**Results for point defects in crystals that contain antimony: maximum shift of a host atom and outward shift of the neighbours**

Here you find 15 point defects in crystals that contain antimony. For each of them, the maximum shift of a host atom and outward shift of the neighbours were calculated with PET-OMat-S+D3(BJ) in UPET 0.3.1, and the table shows the results.

| crystal | crystal structure | defect | max. shift of a host atom (Å) | mean outward shift of neighbours (Å) |
|---|---|---|---|---|
| AlIn3Sb2P2 | R3m | Al vacancy, cell of 31 atoms | 2.095 | -0.47 |
| Al5Ga3Sb4As4 | P3m1 | Ga vacancy (site 3 of 3), cell of 47 atoms | 0.752 | -0.26 |
| Al2GaSb2As | Imm2 | Sb vacancy, cell of 29 atoms | 0.674 | -0.32 |
| InSb | zinc blende | Sb vacancy, cell of 31 atoms | 0.593 | -0.41 |
| BiSb3Te6 | – | Te vacancy (site 4 of 6), sheet, cell of 19 atoms | 0.474 | -0.21 |
| Sb4SeS5 | Cm | Se-on-Sb antisite (site 2 of 4), cell of 30 atoms | 0.434 | 0.10 |
| Bi3SbTe5S | Pm | Te vacancy (site 5 of 5), cell of 29 atoms | 0.370 | -0.14 |
| Bi2Sb2Te5Se | R3m | Bi vacancy (site 1 of 2), cell of 29 atoms | 0.211 | -0.07 |
| Sb4Te5Se | C2/m | Te vacancy (site 2 of 3), cell of 29 atoms | 0.194 | -0.12 |
| BiSbTe3 | – | Te vacancy (next to 1 Bi and 2 Sb), sheet, cell of 19 atoms | 0.174 | -0.08 |
| Al4Sb3As | P-43m | As-on-Sb antisite, cell of 32 atoms | 0.151 | -0.15 |
| Sb2Te2Se | P1 | Sb-on-Te antisite (site 4 of 4), cell of 30 atoms | 0.136 | -0.12 |
| InAlSb2 | P-4m2 | Al-on-In antisite, cell of 32 atoms | 0.128 | -0.13 |
| BiSb3Se6 | R3m | Bi-on-Sb antisite (site 3 of 3), cell of 30 atoms | 0.087 | 0.06 |
| Bi5SbTe8Se | Cm | Se-on-Te antisite (site 6 of 8), cell of 30 atoms | 0.055 | -0.04 |

If you compare the maximum shift of a host atom and the outward shift of the neighbours column, you will see that a larger maximum shift of a host atom mostly goes with a smaller outward shift of the neighbours. Not every pair fits. Take the Se-on-Sb antisite in Sb4SeS5 (maximum shift of a host atom 0.434 Å, outward shift of the neighbours 0.10 Å) and the Al-on-In antisite in InAlSb2 (maximum shift of a host atom 0.128 Å, outward shift of the neighbours -0.13 Å): the Se-on-Sb antisite in Sb4SeS5 has the larger maximum shift of a host atom, yet its outward shift of the neighbours is larger.